Table of band gaps for crystals of four elements

The workflow computed band gaps for 10 crystals of four elements. It used PBEsol+D3(BJ) as the method and GPAW as the program. The results are collected in the following table. Before these calculations, the structures had been relaxed with r2SCAN. Mean atomic masses are taken from the chemical formulas. They are not outputs of the calculations. With PBEsol+D3(BJ), calculated band gaps usually come out smaller than measured values.

| crystal | band gap (eV) | mean atomic mass (u) |
|---|---|---|
| Al4GaP4N (Imm2) | 0.53 | 31.56 |
| ZnCdSeS (Pmc2_1) | 0.88 | 72.21 |
| NaLaPb2O6 (P4/mmm) | 0.00 | 67.23 |
| CdHgTeSe (I-4m2) | 0.00 | 129.89 |
| Ag2HgSnTe4 (Amm2) | 0.00 | 130.68 |
| Ga6SbAs4P (P3m1) | 0.00 | 72.56 |
| Sr4AlGa3Ge4 (P-6m2) | 0.00 | 73.10 |
| KLaSn2O6 (P4/mmm) | 1.48 | 51.14 |
| Mg3ZnSe2S2 (C2) | 2.46 | 45.04 |
| ZnCdSn2O6 (R3) | 0.95 | 51.12 |

The mean band gap is 1.43 eV for the 3 crystals that contain zinc and 0.29 eV for all others. In this table, a higher mean atomic mass tends to go with a smaller band gap. The tendency has exceptions. The tendency does not hold for every pair. For KLaSn2O6, the mean atomic mass is higher than for Al4GaP4N (51.14 u and 31.56 u), but the band gap is larger (1.48 eV and 0.53 eV).